The change in volume per atom and distance to the site's neighbours of point defects in crystals that contain selenium

In the table, 18 point defects in crystals that contain selenium appear with their change in volume per atom and distance to the site's neighbours. Each value was calculated with MACE-MPA-0 in MACE 0.3.16.

```
crystal      crystal structure                                                                defect  change in volume (%)  mean distance to neighbours (Å)
Be3CdSe3S                  R3m                                             N-doped, cell of 32 atoms                  -3.3                             1.66
Pd2Te2SeS                   Pm                                             P-doped, cell of 24 atoms                  -1.2                             2.47
PtSnSe4                   Imma                                            Fe-doped, cell of 24 atoms                  -1.0                             2.40
SrCuSeF                 P4/nmm                                             S-doped, cell of 32 atoms                  -0.5                             2.39
Ni2SeS                   P-6m2                                             P-doped, cell of 36 atoms                  -0.1                             2.29
ZnCdSeS                   Pmm2  Cu-doped, +0.75% biaxial strain in the (100) plane, cell of 32 atoms                  -0.1                             2.39
GaCuSe2                  I-42d                                             W-doped, cell of 32 atoms                   0.1                             2.44
NbAu3Se3S                  R3m                                            Ta-doped, cell of 32 atoms                   0.1                             2.49
MnSe                      Immm   Sb-doped, +2% biaxial strain in the (11-20) plane, cell of 36 atoms                   0.2                             2.76
Mg4Te2SeS                   Pm                                            Br-doped, cell of 32 atoms                   0.2                             2.94
ThSeO                   P4/nmm                                            As-doped, cell of 24 atoms                   0.3                             3.28
Mg2Cd2Te3Se                 C2                                                              5.56% Sb                   0.4                             2.76
Zn6SeS5                   P3m1                                             P-doped, cell of 48 atoms                   0.4                             2.30
ZnCu2SiSe4              Pmn2_1                                                              12.5% Cd                   0.7                             2.67
RhSe2                     Pa-3                                                              6.25% Sb                   1.2                             2.58
ZnHgSe2                    R3m                                            Sb-doped, cell of 28 atoms                   1.4                             2.82
Hg2SeS                    P3m1                                             I-doped, cell of 36 atoms                   2.1                             3.08
Ca2TeSe                    R3m                                                                25% Br                   2.4                             3.16
```

At one end of the range stood As-doped ThSeO, with a distance to the site's neighbours of 3.28 Å, the largest distance to the site's neighbours in the table. At the other end stood N-doped Be3CdSe3S, with 1.66 Å. Crystals with a larger change in volume per atom mostly had a larger distance to the site's neighbours as well, though the tendency was not strict. Comparing P-doped Zn6SeS5 with P-doped Pd2Te2SeS gave a counterexample. The change in volume per atom of P-doped Zn6SeS5, 0.4 %, was larger than that of P-doped Pd2Te2SeS, -1.2 %, whereas its distance to the site's neighbours, 2.30 Å, was smaller than the 2.47 Å found for P-doped Pd2Te2SeS. Averaged over the 3 crystals that contain cadmium, the distance to the site's neighbours was 2.27 Å. The remaining crystals averaged 2.67 Å.